Listed below are the density, band gap, lattice parameter a and formation energy of 12 crystals with the rock-salt structure, each of them calculated at the PBE+D3(BJ) level with Quantum ESPRESSO.

| crystal | density (g/cm³) | band gap (eV) | a (Å) | formation energy (eV/atom) |
|---|---|---|---|---|
| HgO | 12.3 | 0.000 | 4.889 | -0.19 |
| LuN | 12.1 | 0.177 | 4.696 | -2.07 |
| BiSb | 8.8 | 0.000 | 6.299 | 0.02 |
| BiSe | 8.5 | 0.000 | 6.073 | -0.19 |
| GaN | 7.3 | 0.554 | 4.235 | -0.13 |
| GeC | 6.9 | 0.000 | 4.343 | 1.14 |
| GaSe | 6.1 | 0.000 | 5.450 | -0.41 |
| BaS | 4.4 | 2.175 | 6.371 | -2.25 |
| NaI | 3.9 | 3.779 | 6.365 | -1.54 |
| SrS | 3.7 | 2.447 | 5.983 | -2.33 |
| MgS | 2.7 | 2.852 | 5.152 | -1.62 |
| CaS | 2.7 | 2.287 | 5.632 | -2.36 |

Broadly speaking, the density falls as the band gap rises in this set, so that crystals with a larger band gap mostly show a lower density. LuN runs against this tendency: its band gap of 0.177 eV is larger than that of GeC (0.000 eV), yet its density, 12.1 g/cm³, is higher than the 6.9 g/cm³ found for GeC. Likewise, NaI has a larger band gap than CaS, with 3.779 eV as opposed to 2.287 eV, but its density is higher: 3.9 g/cm³ for NaI and 2.7 g/cm³ for CaS. The mean density is 3.4 g/cm³ among the 4 crystals that contain sulfur and 8.2 g/cm³ among those that do not. It is well established that PBE+D3(BJ) tends to give band gaps smaller than those found by measurement.